**Films that contain oxygen: surface energy, mean nearest-neighbour distance and net spin moment per atom**

Calculations with PBEsol in the unnamed plane-wave code were performed for 8 films that contain oxygen, and the resulting surface energy, mean nearest-neighbour distance and net spin moment per atom are collected in the table below.

| crystal | crystal structure | film | surface energy (J/m²) | mean nearest-neighbour distance (Å) | net moment per atom (μB) |
|---|---|---|---|---|---|
| VO2(101) | P4_2/mnm | 7.2 Å | 1.09 | 1.765 | 0.33 |
| TiVO4(010) | Pc | 13.7 Å | 0.69 | 1.836 | 0.17 |
| EuO(110) | rock salt | 8.8 Å | 1.25 | 2.379 | 3.50 |
| CaRuO3(100) | Pnma | 5.5 Å | 1.29 | 1.987 | 0.00 |
| Gd2SeO2(10-11) | P-3m1 | 12.0 Å | 1.49 | 2.337 | 2.80 |
| CuWO4(001) | P2/c | 10.0 Å | 0.87 | 1.834 | 0.16 |
| Ba2FeBiO6(110) | Fm-3m | 8.7 Å | 0.84 | 2.085 | 0.37 |
| Sr2HfRuO6(100) | I4/m | 5.6 Å | 1.30 | 2.027 | 0.20 |

A larger net spin moment per atom tends to go with a larger mean nearest-neighbour distance in this table. VO2(101) and CaRuO3(100) run against this tendency. Although VO2(101) has the larger net spin moment per atom (0.33 μB, compared with 0.00 μB for CaRuO3(100)), its mean nearest-neighbour distance of 1.765 Å is smaller than the 1.987 Å of CaRuO3(100).